### Computed band gap and electron affinity in films that contain scandium

Calculations with PBE in SIESTA give the band gap and electron affinity of the 13 films that contain scandium listed here. Before these calculations, the structures were relaxed with a different method, PBEsol.

```
crystal	crystal structure	film	band gap (eV)	electron affinity (eV)
ScAlO3(11-20)	R3c	10.1 Å	3.905	2.638
Sc2O3(100)	C2/m	4.3 Å	3.732	1.909
LaScO3(001)	Pnma	8.5 Å	3.551	1.878
ScAl2Ga3N6(10-10)	P31m	9.7 Å	2.367	3.507
ScGa2InO6(10-10)	P-3m1	8.6 Å	1.885	4.378
Sc2InN3(010)	Immm	4.5 Å	1.477	2.414
Sc2AlN3(100)	Cmc2_1	5.3 Å	1.115	1.355
NaScZn4N4(100)	P2/m	11.5 Å	1.024	2.222
Y2Sc2InN5(110)	I4mm	9.4 Å	0.872	2.283
Sc3AlInN5(110)	I4mm	4.5 Å	0.736	2.839
Y2ScInN4(010)	C2/m	8.4 Å	0.452	2.675
YScN2(010)	C2/m	8.3 Å	0.300	2.171
ScInN2(110)	P4/mmm	9.1 Å	0.178	3.471
```

Knowing the band gap of a crystal in this table says little about its electron affinity. Taking the 6 crystals that contain indium as a group, their mean electron affinity is 3.010 eV. The remaining crystals average 2.240 eV. The largest electron affinity in the table belongs to ScGa2InO6(10-10) (4.378 eV), the smallest to Sc2AlN3(100) (1.355 eV).